Calculated refractive index at 589 nm, median optical transition energy and onset of strong absorption, crystals of four elements

For 7 crystals of four elements, the refractive index at 589 nm, median optical transition energy and onset of strong absorption were calculated with r2SCAN (shifted to the DD-PBE0 gap) in VASP and collected in the table below. The column of mean atomic mass was derived from the chemical formula alone and was not calculated.

| crystal | refractive index at 589 nm | median optical transition energy (eV) | mean atomic mass (u) | onset of absorption above 10 per μm (eV) |
|---|---|---|---|---|
| BaTi2PbO6 (P4mm) | 2.4 | 7.615 | 53.63 | 4.25 |
| SrCaSn2O6 (P4/mmm) | 1.8 | 11.179 | 46.11 | 5.88 |
| ZrSnPb2O6 (P4/mmm) | 2.4 | 7.134 | 72.03 | 4.42 |
| Sr2ZrSnO6 (P4/mmm) | 1.9 | 11.024 | 48.12 | 6.46 |
| ZrGe2SnO6 (P4/mmm) | 2.7 | 5.541 | 45.12 | 3.52 |
| SrCaZr2O6 (P4/mmm) | 2.0 | 10.239 | 40.61 | 6.22 |
| Zn4SiGeO8 (I-4) | 1.7 | 13.642 | 35.02 | 5.88 |

A higher median optical transition energy tended to go with a lower refractive index at 589 nm in this table. The 3 crystals that contain strontium had a mean refractive index at 589 nm of 1.9, the others one of 2.3.